## Formation energy, volume per atom, density and band gap for a set of crystals of space group Pm that contain selenium

The formation energy, volume per atom, density and band gap of 17 crystals of space group Pm that contain selenium are collected here. Each value is the result of a calculation with rVV10 in the unnamed plane-wave code.

| crystal | formation energy (eV/atom) | volume per atom (Å³) | density (g/cm³) | band gap (eV) |
|---|---|---|---|---|
| Ge4SeS3 | -0.387 | 22.906 | 4.22 | 1.2 |
| ZrTiSe3S3 | -1.065 | 21.900 | 4.48 | 0.4 |
| Ge4TeSeSO | -0.419 | 23.994 | 4.72 | 0.4 |
| MoSnSeS3 | -0.394 | 22.557 | 4.78 | 0.0 |
| Ti4Te3Se4S | -0.851 | 24.213 | 5.27 | 0.0 |
| Mo2SeS3 | -0.874 | 19.203 | 5.29 | 0.8 |
| ZrTiSe6 | -0.895 | 23.677 | 5.37 | 0.0 |
| Sn4TeSeSO | -0.597 | 28.127 | 5.38 | 0.3 |
| Th2SeS5 | -1.641 | 26.851 | 5.44 | 1.4 |
| Zr4Te3Se4S | -1.049 | 27.438 | 5.53 | 0.0 |
| ThSe2S | -1.455 | 28.618 | 6.12 | 1.0 |
| Bi4Te2SeS3 | -0.331 | 30.324 | 6.93 | 0.8 |
| HgSnTeSe | -0.194 | 29.371 | 7.43 | 0.0 |
| PtMo3Te4Se4 | -0.229 | 24.326 | 7.45 | 0.0 |
| Pb4TeSeSO | -0.618 | 29.994 | 7.50 | 0.9 |
| W2Mo2Te7Se | -0.119 | 26.257 | 8.07 | 0.0 |
| Hg6Sn2Te3Se5 | -0.143 | 27.552 | 8.36 | 0.0 |

Among these crystals, Bi4Te2SeS3 has the largest volume per atom (30.324 Å³) and Mo2SeS3 the smallest volume per atom (19.203 Å³). In most pairs of crystals, the one with the higher density also has the larger volume per atom.

Not every crystal fits. PtMo3Te4Se4 has the higher density (7.45 g/cm³, against 5.38 g/cm³ for Sn4TeSeSO) but the smaller volume per atom (24.326 Å³, against 28.127 Å³). To get the density, divide the mean atomic mass by the volume per atom. If these are in u and Å³, a factor of 1.6605 converts the result to g/cm³.